Effective hole mass and volume per atom of crystals of space group P-4m2

The table lists effective hole mass and volume per atom for 12 crystals of space group P-4m2, calculated with r2SCAN in GPAW.

| crystal | hole mass (mₑ) | volume per atom (Å³) |
|---|---|---|
| YNbO4 | 1.434 | 11.4 |
| Sc3AgAs2Te2 | 1.350 | 28.7 |
| Y3AgAs2Te2 | 0.948 | 31.8 |
| CdPbS2 | 0.811 | 30.1 |
| CdPbSe2 | 0.670 | 34.0 |
| HfSnC2 | 0.560 | 16.1 |
| ZnBeS2 | 0.459 | 16.9 |
| SiGeC6 | 0.409 | 8.3 |
| Al2AsP | 0.309 | 21.7 |
| Al2SbAs | 0.224 | 26.0 |
| ZnCdTe2 | 0.217 | 31.5 |
| Al2BiAs | 0.131 | 27.2 |

In this table, volume per atom and effective hole mass show no clear relation to each other. The mean volume per atom is 31.9 Å³ for the 3 crystals that contain cadmium and 20.9 Å³ for all other entries. The volume per atom ranges from 8.3 Å³ for SiGeC6 to 34.0 Å³ for CdPbSe2.